# Calculated volume per atom and density for crystals that contain lanthanum

What follows is a table of volume per atom and density for 13 crystals that contain lanthanum, computed with PET-OMAD-S+D3(BJ) in UPET 0.3.1. Mean atomic mass in the table comes from the formula, not from the calculations.

```
crystal        structure  volume per atom (Å³)  mean atomic mass (u)  density (g/cm³)
LaTa3Pb3O12          R3m                  13.0                    79           10.030
Ba2LaTaO6          Fm-3m                  16.1                    69            7.122
La2TaSbO8             Cm                  13.8                    59            7.110
LaTiTaO6          Pna2_1                  12.5                    52            6.870
Ba2LaNbO6           C2/m                  15.7                    60            6.362
LaYO3               P3m1                  14.5                    55            6.303
LaNbO4            I4_1/a                  13.9                    49            5.883
LaAgSO              P3m1                  20.8                    74            5.875
KLaTi2O6            Amm2                  11.7                    37            5.263
Li2La2Ti3O10      I4/mmm                  11.1                    35            5.258
LaCl3             P6_3/m                  25.9                    61            3.934
Cs2NaLaBr2Cl4     P4/mmm                  34.8                    73            3.477
Cs2NaLaCl6         Fm-3m                  31.3                    64            3.398
```

- Of all entries, Cs2NaLaBr2Cl4 shows the largest volume per atom, 34.8 Å³, and Li2La2Ti3O10 the smallest, 11.1 Å³.
- Crystals with a larger volume per atom mostly have a higher mean atomic mass as well, though not in every case.
- An exception shows up with LaCl3, whose volume per atom of 25.9 Å³ is larger than that of LaTa3Pb3O12 (13.0 Å³). Its mean atomic mass, 61 u, is nonetheless lower than the 79 u of LaTa3Pb3O12.
- Mean volume per atom: 30.7 Å³ for the 3 crystals that contain chlorine, 14.3 Å³ for all the others.